### Calculated formation energy, Poisson's ratio, bulk modulus and Young's modulus of crystals that contain cobalt

For 6 crystals that contain cobalt, we calculated the formation energy, Poisson's ratio, bulk modulus and Young's modulus with PBE, using GPAW. The results are collected in the table below.

```
crystal     structure  formation energy (eV/atom)  Poisson's ratio  bulk modulus (GPa)  Young's modulus (GPa)
Al3Co      Cu3Au type                      -0.212           0.2934              126.84                 157.25
CoCu           P4/mmm                       0.176           0.3580              173.01                 147.45
Al2CoNi       Heusler                      -0.592           0.2957              163.10                 199.90
TiCo        CsCl type                      -0.399           0.3162              170.74                 186.55
Co2P     antifluorite                      -0.556           0.2858              224.15                 288.03
Ti2Co    antifluorite                      -0.047           0.4468              131.24                  41.92
```

- On the whole, the Young's modulus falls as the formation energy rises.
- Compare CoCu and Ti2Co. CoCu has the higher formation energy, 0.176 eV/atom against -0.047 eV/atom, yet the Young's modulus of CoCu, at 147.45 GPa, is higher than the 41.92 GPa of Ti2Co.
- CoCu has the highest formation energy in the table, at 0.176 eV/atom, and Al2CoNi has the lowest formation energy, at -0.592 eV/atom.